# Computed mean nearest-neighbour distance and band gap of crystals of three elements

The table below lists the mean nearest-neighbour distance and band gap of 11 crystals of three elements. All values were calculated with r2SCAN+D3(BJ) in the unnamed plane-wave code.

```json
[
  {"crystal": "NbReS4", "structure": "P-6m2", "mean nearest-neighbour distance (Å)": 2.42, "band gap (eV)": 0.000},
  {"crystal": "TaSeS", "structure": "R3m", "mean nearest-neighbour distance (Å)": 2.51, "band gap (eV)": 0.000},
  {"crystal": "CaOs4Sb12", "structure": "Im-3", "mean nearest-neighbour distance (Å)": 2.68, "band gap (eV)": 0.000},
  {"crystal": "TiMoN", "structure": "I4_1md", "mean nearest-neighbour distance (Å)": 2.06, "band gap (eV)": 0.000},
  {"crystal": "TiNb2Re", "structure": "P2/m", "mean nearest-neighbour distance (Å)": 2.70, "band gap (eV)": 0.000},
  {"crystal": "ZrPtSe4", "structure": "P2/m", "mean nearest-neighbour distance (Å)": 2.57, "band gap (eV)": 0.328},
  {"crystal": "AlGaTe5", "structure": "Cm", "mean nearest-neighbour distance (Å)": 2.66, "band gap (eV)": 0.799},
  {"crystal": "Ga6AsN5", "structure": "P31m", "mean nearest-neighbour distance (Å)": 1.99, "band gap (eV)": 1.498},
  {"crystal": "YGa4N5", "structure": "C2/m", "mean nearest-neighbour distance (Å)": 2.06, "band gap (eV)": 2.034},
  {"crystal": "HfSn3O8", "structure": "Cmmm", "mean nearest-neighbour distance (Å)": 2.06, "band gap (eV)": 2.724},
  {"crystal": "AlGaO3", "structure": "Cmc2_1", "mean nearest-neighbour distance (Å)": 1.83, "band gap (eV)": 3.933}
]
```

As a rule, though with some deviations, the crystals whose mean nearest-neighbour distance is larger are those whose band gap is smaller. One deviation concerns AlGaTe5 and TiMoN. The mean nearest-neighbour distance is larger for AlGaTe5, at 2.66 Å against 2.06 Å, but the band gap of AlGaTe5, 0.799 eV, is larger than that of TiMoN, 0.000 eV. Another exception concerns ZrPtSe4, whose mean nearest-neighbour distance of 2.57 Å is larger than the 2.42 Å of NbReS4, while its band gap of 0.328 eV is nonetheless larger than the 0.000 eV of NbReS4. A comparison of averages gives a mean band gap of 2.066 eV for the 4 crystals that contain gallium, against 0.436 eV for all other entries.